The table below lists the maximum shift of a host atom and outward shift of the neighbours of 11 point defects in crystals that contain oxygen, all calculated with rigid-ion Morse in LAMMPS 22 Jul 2025.

| crystal | crystal structure | defect | max. shift of a host atom (Å) | mean outward shift of neighbours (Å) |
|---|---|---|---|---|
| SiGe3O8 | C2/m | Ge-on-Si antisite, cell of 48 atoms | 0.04 | 0.04 |
| MgZn5O6 | Cm | Mg-on-Zn antisite (site 5 of 5), cell of 24 atoms | 0.03 | 0.02 |
| ZnCoO2 | P-4m2 | Co-on-Zn antisite, cell of 32 atoms | 0.02 | 0.02 |
| MgZn2O3 | P-3m1 | Mg-on-Zn antisite, +3% biaxial strain in the (0001) plane, cell of 24 atoms | 0.01 | 0.01 |
| Mg4ZnO5 | R-3m | Zn-on-Mg antisite (site 2 of 2), cell of 40 atoms | 0.01 | −0.01 |
| Mg2Zn5O7 | R3m | Zn-on-Mg antisite (site 1 of 2), cell of 42 atoms | 0.03 | −0.02 |
| Zr2SiGeO8 | I-4 | Si-on-Zr antisite (site 2 of 2), cell of 24 atoms | 0.32 | −0.04 |
| SiGeO4 | I4_1md | Si-on-Ge antisite, cell of 48 atoms | 0.04 | −0.04 |
| Sr3Ca2O5 | C2/m | Ca-on-Sr antisite (site 2 of 2), cell of 30 atoms | 0.09 | −0.08 |
| GeSn3O8 | Immm | Ge-on-Sn antisite (site 2 of 2), cell of 24 atoms | 0.09 | −0.09 |
| SnSiO4 | Cmmm | Si-on-Sn antisite, −1.5% biaxial strain in the (010) plane, cell of 24 atoms | 0.25 | −0.13 |

If we group together the 4 crystals that contain silicon, their maximum shifts of a host atom average 0.16 Å. The other crystals average 0.04 Å. As a general tendency, where the maximum shift of a host atom is larger, the outward shift of the neighbours is smaller. This does not hold for every pair. Although the maximum shift of a host atom of the Ge-on-Si antisite in SiGe3O8 (0.04 Å) is larger than that of the Zn-on-Mg antisite in Mg4ZnO5 (0.01 Å), the outward shift of the neighbours of the Ge-on-Si antisite in SiGe3O8 is larger: 0.04 Å against −0.01 Å.